The following table summarises calculated density and mean nearest-neighbour distance for 11 crystals that contain nitrogen, obtained with r2SCAN in VASP. The column for the mean atomic mass requires no calculation, as its values are determined by the chemical formula alone.

| crystal | structure | mean atomic mass (u) | density (g/cm³) | mean nearest-neighbour distance (Å) |
|---|---|---|---|---|
| CaGeN2 | R-3m | 35.2 | 3.3 | 1.8982 |
| Al5InN6 | R3 | 27.8 | 4.1 | 1.9082 |
| Sc2Ga2InN5 | R3m | 41.4 | 6.3 | 2.1974 |
| Y3InN4 | C2/m | 54.7 | 6.4 | 2.4103 |
| TiNb3C2N2 | P3m1 | 47.3 | 7.2 | 2.2111 |
| Nb2VN3 | P-62m | 46.5 | 7.6 | 2.1453 |
| GaAuNCl | R3m | 79.0 | 8.5 | 2.3714 |
| Zr4Hf2CN5 | C2/m | 67.0 | 9.2 | 2.2717 |
| Zr2TaNbN4 | P2_1/m | 64.0 | 9.4 | 2.2216 |
| HfNb2CN2 | Immm | 67.4 | 9.9 | 2.1963 |
| ZrHf2CN2 | Pm | 81.4 | 11.2 | 2.2713 |

The mean nearest-neighbour distance ranges from 1.8982 Å for CaGeN2 to 2.4103 Å for Y3InN4. Sorting the crystals by mean nearest-neighbour distance reveals a general tendency for the mean atomic mass to be higher where the mean nearest-neighbour distance is larger. Comparing Y3InN4 with HfNb2CN2 shows a departure from the tendency: Y3InN4 has the larger mean nearest-neighbour distance (2.4103 Å versus 2.1963 Å) but the lower mean atomic mass (54.7 u versus 67.4 u). Comparing Sc2Ga2InN5 with HfNb2CN2 is instructive here: their mean nearest-neighbour distance differs only slightly, 2.1974 Å against 2.1963 Å, while their mean atomic mass is clearly different, 41.4 u against 67.4 u.